Values of ionisation energy, electron affinity and minimum direct gap for 7 films with (110) faces. They were calculated in SIESTA with revPBE. Structures were relaxed with PBE before these calculations.

| crystal | crystal structure | film | ionisation energy (eV) | electron affinity (eV) | minimum direct gap (eV) |
|---|---|---|---|---|---|
| LaSO(110) | Cmce | 8.2 Å | 3.428 | 1.4 | 2.132 |
| K3Ag2Cl5(110) | – | 11 Å, Ag at the surface | 6.609 | 4.1 | 2.561 |
| Pb2SeS(110) | P4/mmm | 12.2 Å | 4.377 | 3.1 | 1.272 |
| TaBiO4(110) | I4_1/amd | 5.3 Å | 7.228 | 4.2 | 3.037 |
| K3Na2Cl5(110) | – | 11 Å, Na at the surface | 5.846 | 1.7 | 4.181 |
| Ca3BN3(110) | P4/mmm | 7.6 Å | 2.403 | 1.2 | 1.197 |
| Sc4InN5(110) | I4/mmm | 6.8 Å | 3.509 | 2.5 | 1.037 |

The electron affinity follows the ionisation energy in most cases. A higher ionisation energy tends to mean a larger electron affinity. An example that breaks the trend is K3Na2Cl5(110), whose ionisation energy of 5.846 eV is higher than the 4.377 eV of Pb2SeS(110), but whose electron affinity of 1.7 eV is smaller than the 3.1 eV of Pb2SeS(110). The largest electron affinity is that of TaBiO4(110), at 4.2 eV. The smallest electron affinity is that of Ca3BN3(110), at 1.2 eV.